Calculated values of the change in volume per atom and distance to the site's neighbours are reported for 18 point defects in crystals that contain silicon. All calculations were performed with VASP 6.6.1 at the PBEsol level.

| crystal | crystal structure | defect | change in volume (%) | mean distance to neighbours (Å) |
|---|---|---|---|---|
| TaSi2C3 | P3m1 | Sb-doped, cell of 24 atoms | 1.11 | 2.147 |
| Si5Ge2C3 | Cm | Ga-doped, cell of 30 atoms | 1.52 | 2.086 |
| Si5GeN8 | Cc | Ga-doped, cell of 28 atoms | 2.14 | 1.874 |
| Hf3Si3N8 | C2 | In-doped, cell of 28 atoms | 4.59 | 2.206 |
| La2FeCoSi2 | P-4m2 | Au-doped, cell of 24 atoms | 1.59 | 2.493 |
| Si2GeC | Cm | 5.56% Ga | 0.34 | 2.087 |
| TiSiC2 | P3m1 | N-doped, cell of 48 atoms | -0.43 | 1.964 |
| Co2NiSi6 | P-3m1 | 12.5% Al | 2.79 | 2.478 |
| Si3C | P3m1 | P-doped, cell of 36 atoms | 3.81 | 2.332 |
| CoSi | P2_13 | 6.25% Sb | 5.02 | 2.660 |
| Si5Sn | I-4m2 | In-doped, cell of 30 atoms | -0.10 | 2.543 |
| MgSiO3 | R-3 | Bi-doped, cell of 40 atoms | 5.23 | 2.442 |
| Na2CdSiO4 | C222_1 | In-doped, cell of 32 atoms | 3.25 | 2.042 |
| Si5C | P-6m2 | 25% O | 2.33 | 2.046 |
| Ni7Si4 | P-6m2 | Zn-doped, cell of 33 atoms | 0.82 | 2.316 |
| Si6Ge7Sn | R3 | Bi-doped, cell of 42 atoms | 1.48 | 2.714 |
| MoSiGe | I4mm | Ta-doped, cell of 27 atoms | 0.88 | 2.676 |
| Si2SnN4 | Cc | C-doped, cell of 28 atoms | 1.04 | 1.841 |

Among the crystals listed, Bi-doped Si6Ge7Sn exhibits the largest distance to the site's neighbours, at 2.714 Å, while C-doped Si2SnN4 exhibits the smallest, at 1.841 Å. No clear relation between distance to the site's neighbours and change in volume per atom is apparent in this set. Although the distances to the site's neighbours of CoSi with 6.25% Sb and Ta-doped MoSiGe are almost equal, at 2.660 Å and 2.676 Å, their changes in volume per atom differ markedly, at 5.02 % and 0.88 %. The mean distance to the site's neighbours is 1.974 Å for the 3 members that contain nitrogen and 2.335 Å for the remainder of the set.